We calculate the band gap, density and volume per atom of 6 crystals of the NiAs type with r2SCAN+D3(BJ), using the unnamed code, and collect the values in the table below. The formula alone fixes the mean atomic mass, so this column is not a calculated result.

\begin{tabular}{lrrrr}
\hline
crystal & mean atomic mass (u) & band gap (eV) & density (g/cm³) & volume per atom (Å³) \\
\hline
BaO & 76.7 & 2.9 & 6.3 & 20.30 \\
NbN & 53.5 & 0.0 & 8.4 & 10.54 \\
SrO & 51.8 & 3.5 & 5.2 & 16.70 \\
ZnS & 48.7 & 0.8 & 5.0 & 16.12 \\
MgS & 28.2 & 4.1 & 2.7 & 17.35 \\
SiC & 20.0 & 0.0 & 4.1 & 8.20 \\
\hline
\end{tabular}

Of all entries, NbN reaches the highest density (8.4 g/cm³), while MgS shows the lowest (2.7 g/cm³). In general, the mean atomic mass rises with the density, although not in every case. NbN departs from this tendency: its density is higher than that of BaO (8.4 g/cm³ against 6.3 g/cm³), yet its mean atomic mass is lower (53.5 u against 76.7 u). The heavier atoms of BaO would on their own raise the density, but the volume per atom of BaO, 20.30 Å³, exceeds that of NbN, 10.54 Å³, by enough to make BaO the less dense crystal.